# Calculated values of volume per atom, net spin moment per atom and density for crystals of four elements

We calculate the volume per atom, net spin moment per atom and density of 10 crystals of four elements with vdW-DF-C09 in SIESTA, and the table below gives the results.

```
crystal              volume per atom (Å³)  net moment per atom (μB)  density (g/cm³)
Mn3CuAu2Sn2 (Amm2)                  16.06                      1.18             11.1
MnFeBi2O6 (R-3)                     11.59                      0.70              9.0
BaMnIrAs2 (I-4m2)                   20.57                      0.49              8.6
Co2NiPd3Si3 (Pm)                    12.59                      0.07              8.5
VWTe2Se2 (P3m1)                     22.41                      0.14              8.0
ScFeBi2O6 (R-3)                     12.85                      0.49              7.9
Ba2ZrRuO6 (P4/mmm)                  13.71                      0.03              6.8
La3TiAl2O9 (P4/mmm)                 11.30                      0.04              6.5
NiSnP2Se6 (C2)                      23.84                      0.17              5.0
Na4CuPdF8 (P-1)                     12.65                      0.07              3.9
```

Of all entries, Mn3CuAu2Sn2 shows the largest net spin moment per atom (1.18 μB) and Ba2ZrRuO6 the smallest net spin moment per atom (0.03 μB). Crystals with a larger net spin moment per atom mostly have a higher density as well.

The tendency does not hold for NiSnP2Se6 and Co2NiPd3Si3. Although NiSnP2Se6 has the larger net spin moment per atom of the two, 0.17 μB against 0.07 μB, its density of 5.0 g/cm³ is lower than the 8.5 g/cm³ of Co2NiPd3Si3. The tendency fails for Na4CuPdF8 and Ba2ZrRuO6 too. Here Na4CuPdF8 reaches the larger net spin moment per atom (0.07 μB against 0.03 μB), and yet the density of Na4CuPdF8 is lower than that of Ba2ZrRuO6, at 3.9 g/cm³ compared with 6.8 g/cm³.